## Crystals of space group R32 and their calculated Young's modulus and band gap

The values in the table come from PBEsol calculations in VASP 6.6.1 and give the Young's modulus and band gap of 7 crystals of space group R32.

```
crystal,Young's modulus (GPa),band gap (eV)
MgHfO3,202,4.70
LuYO3,178,4.20
NaLiTa2O6,212,2.96
Zr2CdHgS6,71,0.79
TaW2N3,532,0.00
Nb3Al2W3,258,0.00
Ta2NbN3,600,0.00
```

Averaged over the 3 crystals that contain oxygen, the band gap is 3.95 eV, compared with 0.20 eV for the rest. The table shows a general tendency for the band gap to decrease as the Young's modulus increases, although not in every case. Compared with Zr2CdHgS6, MgHfO3 has a higher Young's modulus, 202 GPa against 71 GPa, but a band gap that is larger, 4.70 eV against 0.79 eV.